For 10 crystals of space group P-43m, the band gap and lattice parameter a were calculated with PBE+D3 using Quantum ESPRESSO, and the results are collected below. The mean atomic mass in the table is not a calculated result. It follows directly from the formula.

```
crystal,mean atomic mass (u),band gap (eV),a (Å)
Zn3CdS4,55,1.8,5.50
B4P3N,19,0.6,4.32
Zn3CdSe4,78,1.0,5.77
Zn3CdTe4,102,1.0,6.21
Al4Sb3P,63,0.8,6.00
Sn5C3,79,0.0,5.49
Zn4SeS3,55,1.9,5.45
Si5C3,22,0.0,4.65
Cd4SeS3,78,0.9,5.93
Al4P3N,27,0.6,5.19
```

A higher mean atomic mass tends to come with a larger lattice parameter a in this table. Sn5C3 and Al4Sb3P go against this: Sn5C3 has a mean atomic mass of 79 u and Al4Sb3P one of 63 u, but the lattice parameter a is 5.49 Å for Sn5C3 and 6.00 Å for Al4Sb3P, so that of Sn5C3 is smaller. The 4 crystals that contain cadmium have a mean lattice parameter a of 5.85 Å, the others one of 5.18 Å.